Crystals of space group R3m that contain palladium: lattice parameter a and elastic constant C33

The values of lattice parameter a and elastic constant C33 in the table come from EAM calculations in LAMMPS 22 Jul 2025 on 12 crystals of space group R3m that contain palladium.

| crystal | a (Å) | C33 (GPa) |
|---|---|---|
| Fe4CoNiPd2 | 4.11 | 309.64 |
| Ni2Pd2Pt3 | 2.72 | 303.43 |
| CoNi4Pd8Pt3 | 2.70 | 294.18 |
| CoNi3Pd4 | 2.67 | 272.27 |
| Ni2PdPt | 2.65 | 286.54 |
| FeCo2Pd2 | 2.65 | 277.55 |
| CoNi2Pd2 | 2.64 | 260.91 |
| Fe2CoPd | 2.62 | 257.06 |
| Co3Ni2Pd2 | 2.61 | 270.19 |
| FeCoNiPd | 2.60 | 265.63 |
| FeNi2Pd | 2.60 | 259.00 |
| CoNi2Pd | 2.59 | 279.10 |

A higher elastic constant C33 tends to go with a larger lattice parameter a in this set. One exception involves CoNi2Pd and CoNi2Pd2. The elastic constant C33 of CoNi2Pd is higher (279.10 GPa against 260.91 GPa), but its lattice parameter a is smaller (2.59 Å against 2.64 Å). The elastic constant C33 ranges from 257.06 GPa for Fe2CoPd to 309.64 GPa for Fe4CoNiPd2.